Volume per atom and lattice parameter b of crystals of space group Pna2_1

This table gives calculated values of volume per atom and lattice parameter b for 9 crystals of space group Pna2_1. The calculations were done with PBE in GPAW.

<table>
<tr><th>crystal</th><th>volume per atom (Å³)</th><th>b (Å)</th></tr>
<tr><td>LiInSe2</td><td>27.1</td><td>8.56</td></tr>
<tr><td>SiO2</td><td>15.4</td><td>7.09</td></tr>
<tr><td>MgSiP2</td><td>21.3</td><td>8.08</td></tr>
<tr><td>WMoC</td><td>12.5</td><td>6.08</td></tr>
<tr><td>ZnGeP2</td><td>20.6</td><td>7.75</td></tr>
<tr><td>ZnGeAs2</td><td>23.5</td><td>8.10</td></tr>
<tr><td>VWC</td><td>11.8</td><td>5.95</td></tr>
<tr><td>TiWC</td><td>12.6</td><td>6.03</td></tr>
<tr><td>CO2</td><td>7.8</td><td>5.60</td></tr>
</table>

In most cases, a crystal whose volume per atom is larger also has a larger lattice parameter b. Compared with WMoC, TiWC has the larger volume per atom (12.6 Å³ against 12.5 Å³), yet its lattice parameter b of 6.03 Å is smaller than the 6.08 Å of WMoC.

Averaged over the 4 crystals that contain carbon, the volume per atom is 11.2 Å³, compared with 21.6 Å³ for the remaining crystals. Of the crystals in the table, LiInSe2 has the largest volume per atom, at 27.1 Å³, and CO2 has the smallest, at 7.8 Å³.